Table of substitution energy and density of states near the Fermi level for indium-doped crystals

Calculated here with PBE in Quantum ESPRESSO: substitution energy and density of states near the Fermi level of 6 indium-doped crystals, one row per crystal.

| crystal | crystal structure | defect | substitution energy (eV) | DOS within 0.4 eV of the Fermi level (states/eV per atom) |
|---|---|---|---|---|
| Ti | fcc | In-doped, cell of 27 atoms | -0.8 | 1.6 |
| NaAgSn | P6_3/mmc | In-doped, cell of 36 atoms | 0.0 | 0.4 |
| Cd | hcp | In-doped, cell of 36 atoms | 0.2 | 0.3 |
| ZnAg6Si | Pmm2 | In-doped, cell of 32 atoms | 0.2 | 0.3 |
| IrWO4 | Cmmm | In-doped, cell of 24 atoms | 1.0 | 0.4 |
| Al3GaPN3 | P3m1 | In-doped, cell of 32 atoms | 2.5 | 0.1 |

- Looking down the density of states near the Fermi level column, the values run from 0.1 states/eV per atom for In-doped Al3GaPN3 to 1.6 states/eV per atom for In-doped Ti.
- Set side by side, substitution energy and density of states near the Fermi level mostly run against each other, a higher substitution energy going with a lower density of states near the Fermi level.
- An exception is In-doped IrWO4 against In-doped Cd. Its substitution energy is higher (1.0 eV against 0.2 eV), yet its density of states near the Fermi level is higher (0.4 states/eV per atom against 0.3 states/eV per atom).

Defect energies are for neutral defects, with atoms exchanged with the pure elements.